Collected here are the effective electron mass and formation energy of 7 crystals that contain phosphorus. None of the values is taken from experiment, since each was obtained in a vdW-DF-C09 calculation with SIESTA 5.4.2.

\begin{tabular}{lrrr}
\hline
crystal & structure & electron mass (mₑ) & formation energy (eV/atom) \\
\hline
Ga7As3P4 & R3m & 0.07 & -0.34 \\
Ga6SbAsP4 & C222 & 0.07 & -0.29 \\
AlIn2AsP2 & I-4m2 & 0.08 & -0.29 \\
InBSbP & R3m & 0.33 & 0.13 \\
Al7InAs3P5 & Cm & 0.34 & -0.50 \\
AlGa4P5 & R3m & 0.34 & -0.42 \\
Al6AsP5 & P3m1 & 0.35 & -0.57 \\
\hline
\end{tabular}

- On the whole, the formation energy is lower where the effective electron mass is larger, even if not every pair of crystals follows this pattern.
- One pair that departs from this trend is InBSbP and Ga7As3P4. Although the effective electron mass of InBSbP is larger (0.33 mₑ compared with 0.07 mₑ), its formation energy of 0.13 eV/atom is higher than the −0.34 eV/atom found for Ga7As3P4.
- Averaged over the 4 crystals that contain aluminium, the effective electron mass comes to 0.28 mₑ, compared with 0.16 mₑ for the others.